## Calculated mean nearest-neighbour distance, bulk modulus and Young's modulus for crystals of space group Fm-3m

Listed are 12 crystals of space group Fm-3m with their mean nearest-neighbour distance, bulk modulus and Young's modulus, all calculated with PET-OMAD-S as implemented in UPET.

```
crystal	mean nearest-neighbour distance (Å)	bulk modulus (GPa)	Young's modulus (GPa)
Sr2RuH6	1.925	48.36	74.84
Ba2ZrTiO6	2.171	160.32	246.08
Rb2NbSbO6	2.174	166.89	273.44
Cr3W	2.524	262.65	262.57
V3Mo	2.596	186.34	71.97
VMo3	2.673	240.49	222.29
NbMo3	2.737	233.53	219.59
ZnPt6Sn	2.784	222.83	191.44
Rb2SeBr6	2.822	12.63	17.71
LiScAl6	2.862	71.77	127.64
Ba3Sr	4.180	9.02	13.30
CsRb3	4.896	5.22	4.39
```

The Young's moduli span 4.39 GPa (CsRb3) to 273.44 GPa (Rb2NbSbO6). A higher Young's modulus generally goes with a higher bulk modulus across these crystals. Ba2ZrTiO6 and ZnPt6Sn go against this tendency: Ba2ZrTiO6 has the higher Young's modulus (246.08 GPa against 191.44 GPa), yet its bulk modulus is lower (160.32 GPa against 222.83 GPa).